### Calculated density of states near the Fermi level, change in volume per atom and distance to the site's neighbours for point defects in crystals that contain iridium

Calculated density of states near the Fermi level, change in volume per atom and distance to the site's neighbours of 14 point defects in crystals that contain iridium (r2SCAN+rVV10, the unnamed code).

```
crystal	crystal structure	defect	DOS within 0.4 eV of the Fermi level (states/eV per atom)	change in volume (%)	mean distance to neighbours (Å)
IrO2	P4_2/mnm	Mn-doped, cell of 24 atoms	0.417	-1.5	1.915
NiIr2RuSi8	Cmmm	Ga-doped, cell of 24 atoms	0.257	1.5	2.582
Ni3IrSi3Ge	Pm	16.7% Sb	0.298	4.9	2.623
ScIrAs	P-62m	11.1% S	0.373	0.4	2.627
VIr3	Cu3Au type	Co-doped, cell of 32 atoms	0.580	-0.8	2.646
Ti2Al2NiCu2Ir	P-4m2	Cd-doped, cell of 32 atoms	0.515	2.1	2.663
V3Ir	Pm-3n	12.5% Pt	0.760	0.2	2.671
Ir5Sn7	I4mm	Co-doped, cell of 36 atoms	0.351	-1.0	2.695
CrIr3	Cu3Au type	Mo-doped, cell of 32 atoms	0.680	0.7	2.698
Ir3W	P6_3/mmc	Ni-doped, cell of 24 atoms	0.565	-0.8	2.702
La8Pt5Ir	I-4	12.5% Hf	0.750	-3.1	2.769
Ti2Al2Cu2PtIr	P-4m2	Pb-doped, cell of 32 atoms	0.459	2.1	2.788
Nb3Ir	Pm-3n	Co-doped, cell of 32 atoms	0.719	-0.6	2.845
NbIr	P4/mmm	Hf-doped, cell of 32 atoms	0.776	0.6	2.857
```

The distance to the site's neighbours ranges from 1.915 Å for Mn-doped IrO2 to 2.857 Å for Hf-doped NbIr. In most cases a crystal with a higher density of states near the Fermi level also has a larger distance to the site's neighbours. The trend does not hold for V3Ir with 12.5% Pt and Pb-doped Ti2Al2Cu2PtIr. V3Ir with 12.5% Pt has the higher density of states near the Fermi level, 0.760 states/eV per atom against 0.459 states/eV per atom, but its distance to the site's neighbours is smaller, 2.671 Å against 2.788 Å.